Results for crystals that contain arsenic: density and volume per atom

The following table summarises the density and volume per atom obtained so far for 14 crystals that contain arsenic. Every value comes from a calculation with rev-vdW-DF2, run in CP2K 2026.2.

| crystal | density (g/cm³) | volume per atom (Å³) |
|---|---|---|
| B4AsN3 (P-43m) | 4.26 | 7.801 |
| Li2Mg2AsP (P-4m2) | 2.47 | 18.863 |
| Li2ZnCdAs2 (P-4m2) | 4.84 | 19.521 |
| Al4AsP3 (P-43m) | 2.67 | 21.425 |
| ZnCdAsPS6 (P1) | 3.64 | 21.724 |
| RbZn4As3 (P4/mmm) | 5.18 | 22.890 |
| Al4Sb2AsN (R3m) | 3.93 | 23.250 |
| BaCdAsF (P4/nmm) | 5.96 | 23.946 |
| Cu3As (ReO3 type) | 4.48 | 24.600 |
| ZnSnAsP (Pmm2) | 4.84 | 24.897 |
| GaInAs2 (P-4m2) | 5.20 | 26.698 |
| Cd3As2 (Pn-3m) | 6.00 | 26.969 |
| Ga2SbAs (P-4m2) | 5.17 | 26.970 |
| In3As2P (C222) | 5.09 | 28.575 |

There is a general tendency for the density to be higher where the volume per atom is larger, even if not every crystal follows it. This tendency does not hold everywhere. In3As2P has a larger volume per atom than BaCdAsF (28.575 Å³ against 23.946 Å³), yet its density of 5.09 g/cm³ is lower than the 5.96 g/cm³ of BaCdAsF. Throughout this work the density is taken as the mean atomic mass over the volume per atom. For masses in u and volumes in Å³, this ratio times 1.6605 is the density in g/cm³. Of all the entries, In3As2P shows the largest volume per atom, namely 28.575 Å³, and B4AsN3 the smallest, namely 7.801 Å³.